## Films that contain lithium and their band gap, ionisation energy and electron affinity

For 8 films that contain lithium, the table gives the band gap, ionisation energy and electron affinity. These values come from calculations with PBEsol, carried out in SIESTA 5.4.2. For the structures themselves we relied on a previous relaxation with PBE.

```
crystal           crystal structure    film  band gap (eV)  ionisation energy (eV)  electron affinity (eV)
Li2TaNbO6(11-20)                R-3   7.8 Å          2.594                     6.8                   4.204
LiTaO3(0001)                    R-3   9.7 Å          4.456                     6.8                   2.327
LiAgF2(100)                  Pmn2_1   6.3 Å          1.769                     6.3                   4.572
Li2CO3(001)                    C2/c  11.5 Å          5.036                     6.2                   1.143
Li3AgBrCl3(100)                I4mm  10.3 Å          2.792                     5.9                   3.113
Rb2LiFeF6(11-20)              P-3m1   6.1 Å          1.614                     5.7                   4.135
KLi2PS4(100)                  I-42m  16.3 Å          2.382                     5.7                   3.271
LiBC(11-20)                P6_3/mmc   6.9 Å          1.031                     4.4                   3.405
```

No crystal in the table exceeds Li2CO3(001) in band gap, which reaches 5.036 eV there, and none falls below LiBC(11-20), at 1.031 eV. There is an inverse tendency here: a larger electron affinity usually comes with a smaller band gap. The tendency does not always hold. For Li2TaNbO6(11-20) the electron affinity is 4.204 eV, for LiBC(11-20) it is 3.405 eV. The band gap of Li2TaNbO6(11-20) is 2.594 eV, which is larger than the 1.031 eV of LiBC(11-20). The 3 crystals that contain oxygen have a mean band gap of 4.029 eV, the others one of 1.918 eV.